We calculate the lattice parameters a of 6 crystals of space group I-42m that contain arsenic with MACE-MPA-0, running MACE, and collect the results in this table. The mean atomic mass does not come from the calculations. It follows directly from the formula.

```
crystal	mean atomic mass (u)	a (Å)
Al4As3P	45.5	5.661
Ga4As3P	66.8	5.681
Cu3AsSe4	72.7	5.652
In4As3P	89.4	6.136
Ga4Sb3As	89.9	8.607
In8As7P	92.1	6.164
```

The table's largest lattice parameter a belongs to Ga4Sb3As (8.607 Å), its smallest to Cu3AsSe4 (5.652 Å). The data show a tendency for the lattice parameter a to follow the mean atomic mass, so crystals with a higher mean atomic mass mostly show a larger lattice parameter a. Cu3AsSe4 and Al4As3P run against this tendency: Cu3AsSe4 has the higher mean atomic mass (72.7 u against 45.5 u), yet its lattice parameter a is smaller (5.652 Å against 5.661 Å).